## Calculated densities for crystals of space group P-6m2

The table covers 12 crystals of space group P-6m2. Its columns give the densities, computed with PBE in VASP 6.6.1. Mean atomic mass comes from the chemical formula alone. No calculation was needed for it.

| crystal | mean atomic mass (u) | density (g/cm³) |
|---|---|---|
| TbBeC | 60.0 | 7.96 |
| YPtS2 | 87.0 | 7.42 |
| AlIn2Sb3 | 103.7 | 6.51 |
| BeCdO2 | 38.4 | 5.62 |
| Ga | 69.7 | 5.44 |
| Sn2TeO3 | 68.8 | 5.08 |
| Zr2Br3Cl | 76.3 | 4.55 |
| Be3Te2S | 52.4 | 3.91 |
| NbAl2F3 | 34.0 | 3.63 |
| CaAs2O5 | 33.7 | 3.42 |
| Sc2AlF3 | 29.0 | 3.22 |
| AlH4 | 6.2 | 1.13 |

The density ranges from 1.13 g/cm³ for AlH4 to 7.96 g/cm³ for TbBeC. Here density and mean atomic mass mostly rise together. A higher density usually comes with a higher mean atomic mass.

TbBeC is an exception. Its density is higher than that of Zr2Br3Cl (7.96 g/cm³ against 4.55 g/cm³). Yet its mean atomic mass is lower: 60.0 u against 76.3 u. Why is Zr2Br3Cl less dense than TbBeC, despite heavier atoms? Each atom takes up 27.9 Å³, against 12.5 Å³. The extra room outweighs the extra mass. Density is mass per atom divided by volume per atom. The mean density is 3.62 g/cm³ for the 4 crystals that contain aluminium, and 5.42 g/cm³ for the rest.